SIESTA was used with WC for all entries. The table holds longitudinal speed of sound, maximum zone-centre phonon frequency without LO shift and volume per atom. It covers 10 crystals of space group P-3m1.

| crystal | longitudinal speed of sound (km/s) | max. phonon at Γ, no LO shift (cm⁻¹) | volume per atom (Å³) |
|---|---|---|---|
| Mg3SO2 | 8.4 | 538.4 | 12.12 |
| YIn2N3 | 6.4 | 564.2 | 13.34 |
| CuPtSn2 | 3.9 | 226.0 | 19.57 |
| KTiS2 | 6.2 | 396.9 | 20.02 |
| Cd2PbSe2S | 3.9 | 218.8 | 23.65 |
| Sn3Te2S | 3.9 | 181.7 | 28.98 |
| CaMg2Bi2 | 3.6 | 230.6 | 29.94 |
| CsLi3S2 | 2.7 | 680.9 | 31.29 |
| CdPb2Te3 | 3.1 | 120.2 | 31.51 |
| HgPb2Te3 | 2.8 | 117.6 | 31.51 |

Compare the longitudinal speed of sound with the volume per atom. Crystals with a higher longitudinal speed of sound mostly have a smaller volume per atom. This is a tendency, not a rule. Not every pair fits. CdPb2Te3 has the higher longitudinal speed of sound, 3.1 km/s compared with 2.7 km/s for CsLi3S2. Its volume per atom, 31.51 Å³, is larger than the 31.29 Å³ of CsLi3S2. Averages help here. The 3 crystals that contain lead reach a mean longitudinal speed of sound of 3.3 km/s. The rest give a mean of 5.0 km/s.